Maximum shift of a host atom and defect formation energy in point defects in crystals that contain oxygen, calculated values

This entry gives maximum shift of a host atom and defect formation energy for 10 point defects in crystals that contain oxygen. The values come from PBE+D3(BJ) calculations in the unnamed code.

| crystal | crystal structure | defect | max. shift of a host atom (Å) | defect formation energy (eV) |
|---|---|---|---|---|
| WMoS2O2 | P-6m2 | Mo vacancy, cell of 23 atoms | 1.2 | 4.161 |
| MgSnO2 | Pm | Sn interstitial, cell of 25 atoms | 0.3 | 1.542 |
| CuSn3O4 | Pmm2 | Cu vacancy, cell of 31 atoms | 0.2 | 0.380 |
| Te6Br2O11 | Cmcm | O vacancy (site 1 of 4), cell of 37 atoms | 0.2 | 2.599 |
| MgSn5O6 | Cm | O vacancy (site 2 of 3), cell of 35 atoms | 0.1 | 4.263 |
| SnPbO3 | Cmcm | Pb-on-Sn antisite, cell of 30 atoms | 0.1 | 2.420 |
| SnO | P4/nmm | O vacancy, −0.75% biaxial strain in the (001) plane, cell of 31 atoms | 0.1 | 3.817 |
| NbWO4 | P-6m2 | O vacancy (next to 3 W), cell of 23 atoms | 0.0 | 4.731 |
| NiO2 | P-3m1 | O vacancy, cell of 26 atoms | 0.0 | 0.587 |
| ZnSn3O4 | Pmm2 | Zn-on-Sn antisite (site 2 of 2), cell of 32 atoms | 0.0 | 0.825 |

The defect formation energy of the O vacancy in NbWO4 is 4.731 eV, the highest here. The defect formation energy of the Cu vacancy in CuSn3O4 is 0.380 eV, the lowest here. The defect formation energy does not follow the maximum shift of a host atom in any clear way in these data. Defect energies are for neutral defects, with atoms exchanged with the pure elements.